## Computed volume per atom and Fermi velocity of crystals that contain platinum

The table lists volume per atom and Fermi velocity for 8 crystals that contain platinum, calculated at the LDA level with VASP 6.6.1. Mean atomic masses are taken from the formulas, not from the calculations. With LDA, calculated volumes tend to be slightly too small. The densities are correspondingly slightly too high.

| crystal | volume per atom (Å³) | mean atomic mass (u) | mean Fermi velocity (×10⁵ m/s) |
|---|---|---|---|
| ZnPtSn2 (P-3m1) | 20.20 | 124.5 | 9.563 |
| NiPtSe2 (R3m) | 17.23 | 102.9 | 5.845 |
| ScPt3 (Cu3Au type) | 15.19 | 157.5 | 4.018 |
| Pt2SiGe (P4/mmm) | 15.01 | 122.7 | 6.726 |
| PtMo (Pmma) | 14.70 | 145.5 | 3.813 |
| TiPt3 (Cu3Au type) | 14.61 | 158.3 | 2.735 |
| PtRhMo2 (Pmm2) | 14.35 | 122.5 | 5.384 |
| NbCuPtRu (P4mm) | 14.25 | 113.2 | 3.453 |

ZnPtSn2 has the largest volume per atom in the table (20.20 Å³), and NbCuPtRu has the smallest volume per atom (14.25 Å³). The Fermi velocity tends to follow the volume per atom: a larger volume per atom usually comes with a higher Fermi velocity. Compare PtMo with PtRhMo2: the volume per atom is 14.70 Å³ against 14.35 Å³, while the Fermi velocity is 3.813 ×10⁵ m/s against 5.384 ×10⁵ m/s, so the Fermi velocity of PtMo is lower despite its larger volume per atom.